**Crystals that contain fluorine: computed band gaps**

For 16 crystals that contain fluorine, the band gaps given here come from PBE0@PBE calculations run in GPAW 26.7.0. Before these calculations, all structures had been relaxed with PBE. Unlike the other columns, the mean atomic mass follows directly from the formula.

| crystal | structure | mean atomic mass (u) | band gap (eV) |
|---|---|---|---|
| Cs2GaAgF6 | Fm-3m | 55.7 | 5.6 |
| SrClF | P4/nmm | 47.4 | 8.1 |
| Y4P3F3 | P2/m | 50.6 | 1.4 |
| PbF2 | Pnma | 81.7 | 6.4 |
| Cs2SiF6 | Fm-3m | 45.3 | 9.8 |
| Cs2IF | R-3m | 102.9 | 5.3 |
| BaSr3F8 | Pm-3m | 46.0 | 9.3 |
| YTeF | P4/nmm | 78.5 | 1.9 |
| BaBPF10 | P-62m | 28.4 | 10.4 |
| CsTlPb2F6 | R3 | 86.6 | 5.3 |
| SrF2 | fluorite | 41.9 | 9.6 |
| KZnF3 | cubic perovskite | 32.3 | 7.0 |
| Tl3BrF2 | P-6m2 | 121.8 | 3.5 |
| BaLiGaF6 | P312 | 36.4 | 9.1 |
| AgPbOF | P4/nmm | 87.5 | 2.8 |
| Cs4HI2F | Cmmm | 100.7 | 4.6 |

Crystals with a larger band gap mostly have a lower mean atomic mass, though not without exception. The tendency does not hold for Cs2IF and Y4P3F3. With a larger band gap (5.3 eV against 1.4 eV), Cs2IF still has a higher mean atomic mass (102.9 u against 50.6 u). These results do not tell whether each crystal can be prepared, and some of the structures exist only on paper.